# Computed distance to the site's neighbours and change in volume per atom of selected point defects in crystals that contain tungsten

In the table, calculated values of the distance to the site's neighbours and change in volume per atom are given for 9 point defects in crystals that contain tungsten. The calculations were performed with SIESTA at the vdW-DF-C09 level.

| crystal | crystal structure | defect | mean distance to neighbours (Å) | change in volume (%) |
|---|---|---|---|---|
| WMoSe3S | P3m1 | As-doped, −2% biaxial strain in the (0001) plane, cell of 24 atoms | 2.5582 | -1.26 |
| NbWSe2S2 | P-6m2 | 25% As | 2.7940 | -1.18 |
| WS2 | P6_3/mmc | N-doped, +2% biaxial strain in the (0001) plane, cell of 24 atoms | 2.0280 | -0.62 |
| NbWTeSe3 | Pm | 8.33% P | 2.4466 | -0.44 |
| VWMo2S8 | Pmm2 | 6.25% As | 2.5583 | -0.04 |
| W2TeSe2S | P3m1 | 8.33% Br | 2.6684 | 0.10 |
| TaWS4 | P-6m2 | 6.25% Cl | 2.5417 | 0.35 |
| WO3 | P6/mmm | 11.1% Si | 1.8237 | 0.38 |
| W4Te3Se2S3 | Pm | 25% Sb | 2.8588 | 3.98 |

No clear relation between the distance to the site's neighbours and the change in volume per atom is apparent in this table. Of all entries, W4Te3Se2S3 with 25% Sb has the largest distance to the site's neighbours and WO3 with 11.1% Si the smallest, with 2.8588 Å and 1.8237 Å respectively. The 5 crystals that contain selenium have a mean distance to the site's neighbours of 2.6652 Å, while the mean for the others is 2.2379 Å.